## Table of longitudinal speed of sound and elastic constant C11 for crystals of space group P3m1 that contain carbon

Calculations with PET-OMAD-S in UPET gave longitudinal speed of sound and elastic constant C11 for 10 crystals of space group P3m1 that contain carbon. The table collects the results.

| crystal | longitudinal speed of sound (km/s) | C11 (GPa) |
|---|---|---|
| ZrNbCN | 7.607 | 459.33 |
| HfWMoC3 | 6.176 | 456.85 |
| TaWC | 5.187 | 448.26 |
| Si7SnC8 | 10.192 | 423.76 |
| TaNb2WC2 | 5.345 | 401.48 |
| Ti5NbAl2C4 | 8.023 | 317.39 |
| ZrSi3Ge3C | 5.829 | 154.28 |
| Si4Ge3Pb2C3 | 5.111 | 152.20 |
| TaGeSnC | 4.009 | 125.74 |
| TiGeSnC | 4.720 | 111.76 |

Crystals with a higher elastic constant C11 mostly have a higher longitudinal speed of sound as well. The rule has exceptions. Compare TaWC with Ti5NbAl2C4. The elastic constant C11 of TaWC is higher: 448.26 GPa against 317.39 GPa. The longitudinal speed of sound of TaWC is lower: 5.187 km/s against 8.023 km/s.